Crystals of three elements: density, minimum optical phonon frequency and effective electron mass

This table gives calculated values of the density, minimum optical phonon frequency and effective electron mass for 7 crystals of three elements, obtained with PBEsol in Quantum ESPRESSO 7.5.

```
crystal         structure  density (g/cm³)  min. optical phonon at Γ (cm⁻¹)  electron mass (mₑ)
AuIrSe2              R-3m            10.39                               64               0.282
PbZrO3   cubic perovskite             8.11                             −134               0.266
SrZrO3               P4mm             5.31                               64               0.583
InBN2                P3m1             6.17                              180               0.178
CsAlS2              Fd-3m             2.88                             −137               0.324
Mg2ZnO3            I4/mmm             4.73                              161               0.291
CaClF              P4/nmm             3.14                              140               0.627
```

The density is highest for AuIrSe2 (10.39 g/cm³) and lowest for CsAlS2 (2.88 g/cm³). There is a general tendency for the density to be lower where the effective electron mass is larger. AuIrSe2 and InBN2 run against this tendency. Although the effective electron mass of AuIrSe2 is larger, 0.282 mₑ as against 0.178 mₑ, its density (10.39 g/cm³) is higher than that of InBN2 (6.17 g/cm³). By convention, the table reports imaginary phonon frequencies as negative numbers. Any such value means that this form of the structure is not stable.